## Computed values of lattice parameter a and Fermi velocity for crystals with the Heusler structure

The lattice parameter a and Fermi velocity of 9 crystals with the Heusler structure were obtained from PW91 calculations run in GPAW, and the results are tabulated here.

| crystal | a (Å) | mean Fermi velocity (×10⁵ m/s) |
|---|---|---|
| LiAl2Co | 5.872 | 5.19 |
| CuRh2Sn | 6.230 | 5.08 |
| MnRh2Sn | 6.303 | 4.20 |
| MnNi2Ge | 5.808 | 4.05 |
| NbMnRu2 | 6.193 | 3.42 |
| NbIrRu2 | 6.242 | 2.30 |
| NbMn2Al | 5.997 | 2.27 |
| TiAl2Co | 6.062 | 1.86 |
| Ni2RuGe | 5.856 | 1.73 |

No crystal in the table had a lattice parameter a above that of MnRh2Sn, which was 6.303 Å, or below that of MnNi2Ge, which was 5.808 Å. The lattice parameter a and the Fermi velocity appeared unrelated across the table. For CuRh2Sn the lattice parameter a was 6.230 Å and the Fermi velocity 5.08 ×10⁵ m/s. For NbIrRu2 the lattice parameter a was almost the same, 6.242 Å, while the Fermi velocity was clearly different, 2.30 ×10⁵ m/s.